We calculated the work function and density of states near the Fermi level of 6 single layers. The method was vdW-DF. The program was SIESTA. The results are collected in the table below. All structures had been relaxed in advance. That relaxation used PBE+D3(BJ), a different method.

```
crystal    work function (eV)  DOS within 0.2 eV of the Fermi level (states/eV per atom)
VSe2                     5.02                                                       0.50
HfTaSe3S                 4.99                                                       0.35
Ta2ReMoS8                5.65                                                       0.34
TiSe2                    5.35                                                       0.28
Ta2NiSe5                 5.05                                                       0.21
YNbSe4                   5.85                                                       0.16
```

The density of states near the Fermi level is highest for VSe2. Its value is 0.50 states/eV per atom. The density of states near the Fermi level is lowest for YNbSe4. Its value is 0.16 states/eV per atom. A pattern appears when we sort by work function. As the work function becomes larger, the density of states near the Fermi level mostly becomes lower. Some crystals may break the pattern.

The trend has exceptions, and Ta2ReMoS8 and Ta2NiSe5 are one example. Ta2ReMoS8 has a larger work function than Ta2NiSe5 (5.65 eV versus 5.05 eV). Still, the density of states near the Fermi level of Ta2ReMoS8 is higher (0.34 states/eV per atom versus 0.21 states/eV per atom). A similar work function does not mean a similar density of states near the Fermi level. VSe2 has 5.02 eV and Ta2NiSe5 has 5.05 eV. Yet their density of states near the Fermi level values are 0.50 states/eV per atom and 0.21 states/eV per atom.